Effective hole mass, band gap and formation energy for a set of crystals of space group P1 that contain sulfur

For each of 18 crystals of space group P1 that contain sulfur, the table gives effective hole mass, band gap and formation energy. Values are results of PBEsol calculations carried out with GPAW.

```
crystal         hole mass (mₑ)  band gap (eV)  formation energy (eV/atom)
ZnCu2SiSe3S               0.34           0.84                      −0.435
Li6Sb2Se5S                1.13           1.70                      −0.856
Al3Ga5Te2Se2S4            0.79           1.26                      −0.515
Al3GaTeSeS2               0.86           1.53                      −0.558
Rb4B4Se5S7                1.14           1.80                      −0.684
Zr2Hf2TeSe3S4             1.71           1.29                      −1.005
MgZnCd2TeS3               0.32           1.33                      −0.757
BeAg2SiS4                 1.34           1.59                      −0.537
Si2SnS3O3                 1.89           1.86                      −1.349
Li6Sb2Se3S3               1.11           1.82                      −0.887
Ge6Te5S                   0.16           0.43                      −0.120
La8Se7SO4                 0.74           2.04                      −2.599
Zn4Te2SeS                 0.21           0.93                      −0.532
AlGa3TeSeS2               0.70           1.28                      −0.490
Cu4SiGeS6                 0.36           0.48                      −0.433
Sn4Se5S3                  0.42           1.21                      −0.291
GeSnTeS3                  0.67           1.24                      −0.247
Ga4TeSe2S3                0.37           0.95                      −0.549
```

There is a tendency for the band gap to be smaller in crystals whose formation energy is higher, with some exceptions. Rb4B4Se5S7 and Zr2Hf2TeSe3S4 do not follow this tendency. Rb4B4Se5S7 has the higher formation energy (−0.684 eV/atom against −1.005 eV/atom), but its band gap (1.80 eV) is larger than that of Zr2Hf2TeSe3S4 (1.29 eV). A further exception is AlGa3TeSeS2. Its formation energy is higher than that of Ga4TeSe2S3 (−0.490 eV/atom against −0.549 eV/atom), yet its band gap is larger (1.28 eV against 0.95 eV). The formation energy of BeAg2SiS4 (−0.537 eV/atom) is close to that of Zn4Te2SeS (−0.532 eV/atom), while their band gaps differ markedly: 1.59 eV against 0.93 eV.